We calculated the volume per atom and effective hole mass of 6 crystals of space group P2_1/c with r2SCAN+D4, using the unnamed plane-wave code, and collected the results in the table below. The mean atomic mass in the table was obtained directly from the formula and not from the calculations.

```
crystal  volume per atom (Å³)  hole mass (mₑ)  mean atomic mass (u)
H4CSN2                  11.57           3.451                   9.5
H2C4SN                  11.59           2.624                  12.0
H3SeC4                  12.17           2.387                  16.3
CaBeO4                   9.33           2.270                  18.8
HC5SIO                  16.34           1.466                  26.2
BaCaO4                  14.99           1.312                  40.2
```

Of the crystals listed, H4CSN2 had the largest effective hole mass (3.451 mₑ) and BaCaO4 the smallest (1.312 mₑ). The sequence by mean atomic mass was the sequence by effective hole mass reversed, for every crystal in the table. A mean effective hole mass of 1.683 mₑ was found for the 3 crystals that contain oxygen, and one of 2.821 mₑ for the rest.